Below you will find transverse speed of sound and Drude plasma energy of 9 crystals that contain indium. The numbers come from PBEsol calculations run in VASP.

```
crystal,structure,transverse speed of sound (km/s),Drude plasma energy (eV)
Mn3InC,Pm-3m,3.78,3.302
InNi3,I4/mmm,2.43,4.333
InPd5,P-62m,2.15,4.637
In2Ni3Au,P6/mmm,2.11,4.983
InCu4Pd,F-43m,2.17,5.122
In2Ni3Sb,P6/mmm,2.35,5.149
LiIn2Ir,Heusler,2.03,6.929
LiIn2Pt,Heusler,1.84,7.020
InCuPb2,P4/mmm,0.96,8.027
```

Mn3InC comes out on top for transverse speed of sound with 3.78 km/s, while InCuPb2 sits at the bottom with 0.96 km/s. In most cases a higher transverse speed of sound goes along with a lower Drude plasma energy. In2Ni3Sb goes against this: its transverse speed of sound is higher than that of InPd5 (2.35 km/s against 2.15 km/s), yet its Drude plasma energy is higher (5.149 eV against 4.637 eV).